# Electron affinity and ionisation energy in a set of films with (10-10) faces

The table below gives the electron affinity and ionisation energy of 15 films with (10-10) faces, calculated with LDA in CP2K 2026.2.

| crystal | crystal structure | film | electron affinity (eV) | ionisation energy (eV) |
|---|---|---|---|---|
| Na3Bi(10-10) | P6_3/mmc | 4.7 Å | 2.65 | 2.882 |
| B6AsP2N3(10-10) | P31m | 13.0 Å | 4.22 | 4.407 |
| Ge(10-10) | P6_3/mmc | 3.5 Å, H-capped | 2.94 | 4.457 |
| Pb4SeS3(10-10) | R-3m | 3.6 Å | 4.18 | 4.755 |
| SiC(10-10) | wurtzite | 5.4 Å, H-capped | 1.61 | 5.025 |
| AlGaCu2O4(10-10) | P-3m1 | 7.6 Å | 4.38 | 5.257 |
| InN(10-10) | wurtzite | 9.2 Å | 5.12 | 5.468 |
| CdCN2(10-10) | R-3m | 6.1 Å | 4.96 | 5.515 |
| ZnSe(10-10) | wurtzite | 13.8 Å | 4.06 | 5.641 |
| CdSe(10-10) | – | 11 Å, Se at the surface | 4.70 | 5.797 |
| AlN(10-10) | wurtzite | 10.8 Å | 2.98 | 5.875 |
| Si5SnC6(10-10) | P31m | 14.3 Å | 4.21 | 5.944 |
| Cd3Se2S(10-10) | – | 11 Å, S at the surface | 4.84 | 6.003 |
| MgTe(10-10) | NiAs type | 10.9 Å | 4.96 | 6.058 |
| Cs2ZrF6(10-10) | P-3m1 | 10.7 Å | 0.71 | 7.522 |

The ionisation energy and the electron affinity do not appear to be related in any consistent way here. Among the crystals that contain cadmium, 3 in all, the mean electron affinity comes to 4.83 eV, whereas the other entries give a mean of 3.50 eV.